## Crystals of three elements and their mean nearest-neighbour distance and density

This section reports the mean nearest-neighbour distance and density of 10 crystals of three elements. The values were computed at the PET-OMAD-S level using UPET 0.3.1. Unlike the other columns, the mean atomic mass comes from the formula alone.

```
crystal	structure	mean atomic mass (u)	mean nearest-neighbour distance (Å)	density (g/cm³)
TaNbAg2	P4/mmm	122.40	2.7569	12.08
TiZnAg2	Heusler	82.25	2.7315	8.71
BaPb3Se4	Pm-3m	134.35	3.1174	7.36
LiMoO2	R-3m	33.72	2.0618	6.37
Sb4Te3Se3	Cm	110.68	2.8727	6.37
TaVO5	Pmn2_1	44.56	1.7893	5.75
RbCdF3	cubic perovskite	50.97	2.3916	4.91
WSn3S8	R-3m	66.37	2.4826	4.77
Al2SbP	P4/mmm	51.67	2.6897	4.37
Ti6Al5Ga	C2/m	40.99	2.7834	4.35
```

The mean nearest-neighbour distance ranges from 1.7893 Å for TaVO5 to 3.1174 Å for BaPb3Se4. A higher mean atomic mass usually goes together with a larger mean nearest-neighbour distance in this table. WSn3S8 and Ti6Al5Ga run against this tendency. WSn3S8 has the higher mean atomic mass (66.37 u against 40.99 u), yet its mean nearest-neighbour distance is smaller (2.4826 Å against 2.7834 Å).